We calculate the heat capacity at 300 K and minimum optical phonon frequency of 11 crystals that contain phosphorus. We use PBEsol and run the calculations in VASP. The table below shows the results.

```
crystal    structure  isobaric heat capacity at 300 K (J/(K·mol of atoms))  min. optical phonon at Γ (cm⁻¹)
Al3GaP4        P-43m                                                 20.96                              113
Al2GaP3        I-4m2                                                 21.07                              107
Al4As3P        P-43m                                                 21.77                               94
AlPt5P        P4/mmm                                                 24.15                               69
Li2CuP      P6_3/mmc                                                 21.63                               69
Al4AsP3         P3m1                                                 21.07                               66
Al2GaAs2P       P3m1                                                 22.07                               61
CdGeP2         I-42d                                                 22.35                               59
AlPSe4           I-4                                                 22.69                               55
Ga3Sb2P         Imm2                                                 23.34                               52
K4ZnAsP          R3m                                                 24.74                               44
```

K4ZnAsP shows the lowest minimum optical phonon frequency, 44 cm⁻¹. Al3GaP4 shows the highest, 113 cm⁻¹. Crystals with a higher minimum optical phonon frequency mostly have a lower heat capacity at 300 K.

An exception is AlPt5P against CdGeP2: AlPt5P has the higher minimum optical phonon frequency of the two (69 cm⁻¹ against 59 cm⁻¹), yet its heat capacity at 300 K of 24.15 J/(K·mol of atoms) is higher than that of CdGeP2 (22.35 J/(K·mol of atoms)). Another exception comes from Al4As3P and Al4AsP3. The minimum optical phonon frequency of Al4As3P is 94 cm⁻¹, and that of Al4AsP3 is 66 cm⁻¹. So Al4As3P has the higher minimum optical phonon frequency. Still, its heat capacity at 300 K of 21.77 J/(K·mol of atoms) is higher than the 21.07 J/(K·mol of atoms) of Al4AsP3. The 7 crystals that contain aluminium have a mean minimum optical phonon frequency of 81 cm⁻¹. The others have a mean of 56 cm⁻¹.